Calculated density of states near the Fermi level and mean nearest-neighbour distance of crystals of space group R-3m

Calculations with PBE in Quantum ESPRESSO give the density of states near the Fermi level and mean nearest-neighbour distance of the 12 crystals of space group R-3m listed below.

| crystal | DOS within 0.2 eV of the Fermi level (states/eV per atom) | mean nearest-neighbour distance (Å) |
|---|---|---|
| Ti5C2N3 | 0.34 | 2.132 |
| HfTiC2 | 0.15 | 2.233 |
| TiSnN2 | 0.17 | 2.233 |
| Zr2Nb2WC5 | 0.32 | 2.255 |
| CoNiSi4 | 0.19 | 2.311 |
| CoNi2Pt | 1.22 | 2.504 |
| Li3Zn2 | 0.35 | 2.642 |
| In2AuPtGe2 | 0.39 | 2.730 |
| In2SbP | 0.49 | 2.854 |
| AlAgTe2 | 0.37 | 2.889 |
| CdHg | 0.35 | 3.058 |
| InPb | 0.47 | 3.468 |

The mean nearest-neighbour distance ranges from 2.132 Å for Ti5C2N3 to 3.468 Å for InPb. Crystals with a larger mean nearest-neighbour distance mostly have a higher density of states near the Fermi level as well. CdHg and CoNi2Pt go against the tendency. With 3.058 Å against 2.504 Å, the mean nearest-neighbour distance of CdHg is larger, while its density of states near the Fermi level, 0.35 states/eV per atom, is lower than that of CoNi2Pt, 1.22 states/eV per atom.